### Debye temperature, Poisson's ratio and formation energy for a set of crystals that contain indium

For 6 crystals that contain indium, the Debye temperature, Poisson's ratio and formation energy were calculated with PBE, using VASP, and the results are collected in the following table.

| crystal | elastic Debye temperature (K) | Poisson's ratio | formation energy (eV/atom) |
|---|---|---|---|
| InTe (Pnnm) | 147.07 | 0.21 | −0.2746 |
| ZnIn2Se4 (I-4) | 196.80 | 0.25 | −0.5982 |
| InAlSb2 (R3m) | 227.48 | 0.26 | −0.1275 |
| InP (WC type) | 235.43 | 0.35 | 0.1698 |
| In4PN3 (P-43m) | 333.27 | 0.31 | 0.1366 |
| InBN2 (P-4m2) | 638.87 | 0.27 | 0.0653 |

The Poisson's ratio and the formation energy are seen to rise together in most cases, so that crystals with a higher Poisson's ratio tend to show a higher formation energy. If ZnIn2Se4 is compared with InTe, the tendency is seen to be reversed. The Poisson's ratio of ZnIn2Se4 (0.25) is higher than that of InTe (0.21), whereas its formation energy (−0.5982 eV/atom) is lower than that of InTe (−0.2746 eV/atom).